# Calculated work function and net spin moment per atom for films that contain iron

With r2SCAN in VASP, the work function and net spin moment per atom were calculated for 9 films that contain iron. The results are listed in the table. A separate method, PBE, was used earlier to relax the structures.

<table>
<tr><th>crystal</th><th>crystal structure</th><th>film</th><th>work function (eV)</th><th>net moment per atom (μB)</th></tr>
<tr><td>FeCo(110)</td><td>CsCl type</td><td>12.1 Å</td><td>4.87</td><td>2.38</td></tr>
<tr><td>Ta5Fe4Ni6(110)</td><td>–</td><td>11 Å, Fe at the surface</td><td>5.03</td><td>0.49</td></tr>
<tr><td>MnFe2Co(110)</td><td>P4mm</td><td>6.0 Å</td><td>4.68</td><td>2.74</td></tr>
<tr><td>Fe3Co2Pt(110)</td><td>P4/mmm</td><td>3.9 Å</td><td>4.83</td><td>2.24</td></tr>
<tr><td>Fe2NiRu(110)</td><td>P4/mmm</td><td>8.4 Å</td><td>4.77</td><td>2.07</td></tr>
<tr><td>Fe2As(100)</td><td>P4/nmm</td><td>5.5 Å</td><td>4.68</td><td>1.82</td></tr>
<tr><td>MnFeNi2(100)</td><td>I-4m2</td><td>5.3 Å</td><td>4.40</td><td>2.10</td></tr>
<tr><td>FeNi2(100)</td><td>I4/mmm</td><td>5.0 Å</td><td>4.35</td><td>1.50</td></tr>
<tr><td>FePd(11-20)</td><td>R-3m</td><td>5.4 Å</td><td>4.28</td><td>1.72</td></tr>
</table>

The net spin moment per atom ranges from 0.49 μB for Ta5Fe4Ni6(110) to 2.74 μB for MnFe2Co(110). In this table, no clear relation is seen between net spin moment per atom and work function.